Entries: 10 crystals that contain germanium. Columns: density, band gap and volume per atom, as calculated with rVV10 in the unnamed plane-wave code. Mean atomic mass comes from the formula alone, not from the calculations.

| crystal | density (g/cm³) | band gap (eV) | volume per atom (Å³) | mean atomic mass (u) |
|---|---|---|---|---|
| GeSn2Pb5Te2Se6 (Cm) | 6.995 | 0.70 | 30.79 | 129.7 |
| VGe2SbTe5 (P3m1) | 6.038 | 0.00 | 29.21 | 106.2 |
| GeSn (Pmma) | 5.171 | 0.00 | 30.72 | 95.7 |
| CdGePb2O4 (I4mm) | 7.431 | 0.78 | 18.53 | 82.9 |
| Ge2TeSe2S (P3m1) | 5.281 | 0.00 | 24.26 | 77.1 |
| Ge2SnPbS4 (Pm) | 5.145 | 1.09 | 24.18 | 74.9 |
| Si2Ge2PbC (P3m1) | 5.930 | 0.00 | 19.63 | 70.1 |
| Ge2SeS (P1) | 4.493 | 1.09 | 23.68 | 64.1 |
| SiGe2C (P-6m2) | 3.397 | 0.00 | 22.65 | 46.3 |
| Si7GeC8 (P3m1) | 3.503 | 2.12 | 10.82 | 22.8 |

Where the density is higher, the mean atomic mass is higher in most cases. The comparison between CdGePb2O4 and VGe2SbTe5 breaks the pattern. The density is 7.431 g/cm³ for CdGePb2O4 and 6.038 g/cm³ for VGe2SbTe5, but the mean atomic mass of CdGePb2O4, 82.9 u, is lower than the 106.2 u found for VGe2SbTe5. Volume per atom: 29.21 Å³ for VGe2SbTe5, 18.53 Å³ for CdGePb2O4. This alone explains why VGe2SbTe5 is the less dense crystal even with heavier atoms, since density is mean atomic mass over volume per atom.